## Density of states near the Fermi level, change in volume per atom and substitution energy for a set of point defects in crystals that contain magnesium

For each of 10 point defects in crystals that contain magnesium, the table lists the density of states near the Fermi level, change in volume per atom and substitution energy. These are computed values, obtained with PBEsol as implemented in VASP.

```
crystal    crystal structure                                                               defect  DOS within 0.4 eV of the Fermi level (states/eV per atom)  change in volume (%)  substitution energy (eV)
Mg5Zn                   P2/m                                           Li-doped, cell of 24 atoms                                                      0.369                   0.8                      -0.1
CaMgNi4                F-43m                                           In-doped, cell of 24 atoms                                                      0.890                   0.4                      -0.2
Mg2Sc               P6_3/mmc                                           Ag-doped, cell of 24 atoms                                                      1.041                  -2.0                      -0.2
Li3Mg2                  P3m1                                           Cu-doped, cell of 40 atoms                                                      0.441                  -2.6                       0.5
MgAl2               I4_1/amd  Zn-doped, +1.5% biaxial strain in the (001) plane, cell of 24 atoms                                                      0.420                  -0.5                       0.0
Mg2Hg                   Pnma                                           Sn-doped, cell of 24 atoms                                                      0.344                   1.9                       0.4
MgHfB4                  Pmmm                                           Cd-doped, cell of 24 atoms                                                      0.202                   1.4                       2.3
MgGaAu                 P-62m                                           Cu-doped, cell of 27 atoms                                                      0.291                  -1.8                       0.6
MgGePb2N4                I-4                                           Li-doped, cell of 32 atoms                                                      0.231                  -0.9                       1.0
LiMgPtSn               F-43m                                           Zn-doped, cell of 32 atoms                                                      0.255                  -0.6                       0.6
```

The density of states near the Fermi level ranges from 0.202 states/eV per atom for Cd-doped MgHfB4 to 1.041 states/eV per atom for Ag-doped Mg2Sc. On the whole, a higher substitution energy goes together with a lower density of states near the Fermi level in this table. The tendency does not hold for Cu-doped Li3Mg2 and Li-doped Mg5Zn. With 0.5 eV against -0.1 eV, Cu-doped Li3Mg2 has the higher substitution energy, but with 0.441 states/eV per atom against 0.369 states/eV per atom, its density of states near the Fermi level is higher. The defect energies refer to neutral defects, with atoms exchanged with the pure elements.